For 8 crystals that contain magnesium, we calculated the band gap, longitudinal speed of sound and elastic constant C44 with LDA in SIESTA 5.4.2, and the results are collected in the table below.

\begin{tabular}{lrrrr}
\hline
crystal & structure & band gap (eV) & longitudinal speed of sound (km/s) & C44 (GPa) \\
\hline
Mg2Cu & antifluorite & 0.000 & 4.33 & 4 \\
MgPbTeSe & R3m & 0.406 & 3.73 & 39 \\
Ca2MgAsN & P4/mmm & 0.000 & 6.90 & 68 \\
MgAgF3 & cubic perovskite & 1.818 & 5.72 & 40 \\
Mg2Pb & antifluorite & 0.000 & 3.77 & 29 \\
MgGa4CdO8 & F-43m & 2.400 & 6.76 & 98 \\
Mg3ZnO4 & P4/mmm & 2.884 & 8.57 & 135 \\
MgHgSe2 & P-4m2 & 0.722 & 3.47 & 17 \\
\hline
\end{tabular}

A larger band gap is, for most entries, accompanied by a higher elastic constant C44. For MgHgSe2 and Ca2MgAsN, the trend does not hold: the band gap is 0.722 eV for MgHgSe2 and 0.000 eV for Ca2MgAsN, whereas the elastic constant C44 is 17 GPa and 68 GPa, respectively, so the elastic constant C44 of MgHgSe2 is lower.